Crystals that contain oxygen: formation energy, effective electron mass and minimum direct gap

The formation energy, effective electron mass and minimum direct gap given here for 15 crystals that contain oxygen are calculated values, obtained with PBEsol in GPAW. The mean atomic mass follows from the composition and is therefore not a calculated result.

| crystal | structure | mean atomic mass (u) | formation energy (eV/atom) | electron mass (mₑ) | minimum direct gap (eV) |
|---|---|---|---|---|---|
| In6WO12 | R-3 | 56.0 | -1.75 | 0.25 | 2.1 |
| Ba3TiSn2O9 | P4/mmm | 56.1 | -2.59 | 0.25 | 1.8 |
| ScInO3 | P6_3/mmc | 41.6 | -2.56 | 0.29 | 2.4 |
| Y2TaNbO8 | P-4m2 | 48.3 | -3.20 | 0.47 | 2.4 |
| GeO2 | I-42d | 34.9 | -1.63 | 0.50 | 3.9 |
| ScInCu2O4 | C2/m | 43.9 | -1.75 | 0.51 | 1.3 |
| KNaSeO4 | P-3m1 | 29.3 | -1.39 | 0.53 | 3.7 |
| MgSc4ZnO8 | F-43m | 28.4 | -3.17 | 0.56 | 3.6 |
| BPO4 | I-4 | 17.6 | -2.35 | 0.57 | 7.5 |
| Ta2MoO8 | Cmm2 | 53.3 | -2.52 | 0.64 | 1.6 |
| Zr3SiO8 | P2/m | 35.8 | -3.18 | 0.68 | 2.6 |
| PbSO3 | P2_1/m | 57.5 | -1.34 | 0.69 | 3.2 |
| BaTi2PbO6 | Pmm2 | 53.6 | -2.77 | 0.73 | 2.1 |
| LuVO4 | I4_1/amd | 48.3 | -2.99 | 1.09 | 2.9 |
| LaScSi2O7 | C2 | 32.0 | -3.20 | 2.07 | 4.9 |

A general tendency is observed for the minimum direct gap to fall as the mean atomic mass rises. One departure is seen for PbSO3, whose mean atomic mass of 57.5 u is higher than the 43.9 u of ScInCu2O4, while its minimum direct gap of 3.2 eV is larger than the 1.3 eV of ScInCu2O4. Crystals that contain indium, 3 in number, average 1.9 eV in minimum direct gap, while the remaining crystals average 3.4 eV. Values of minimum direct gap extend from 1.3 eV, calculated for ScInCu2O4, up to 7.5 eV, calculated for BPO4.